**Lattice parameter a and density for a set of crystals of space group R-3m that contain carbon**

Calculations with VASP 6.6.1 at the r2SCAN+rVV10 level furnish the lattice parameter a and density of the 9 crystals of space group R-3m that contain carbon collected in the following table. It should be borne in mind that the mean atomic mass follows from the formula rather than from the calculations.

| crystal | mean atomic mass (u) | a (Å) | density (g/cm³) |
|---|---|---|---|
| Nb2V2MoC5 | 44 | 3.0657 | 7.28 |
| Al4C3 | 21 | 3.3305 | 3.00 |
| ZrTiC2 | 41 | 3.2061 | 5.84 |
| Ti3C2 | 34 | 3.0685 | 4.63 |
| Ti4WC5 | 44 | 3.0553 | 7.13 |
| Ta2Nb2MoC5 | 70 | 3.1429 | 10.64 |
| Ta3W2C5 | 97 | 3.1244 | 14.93 |
| Mo2SiC | 58 | 3.0182 | 7.50 |
| Hf2Nb2MoC5 | 70 | 3.1941 | 10.13 |

The lattice parameter a ranges from 3.0182 Å for Mo2SiC to 3.3305 Å for Al4C3. No evident connection between the mean atomic mass and the lattice parameter a emerges from these values.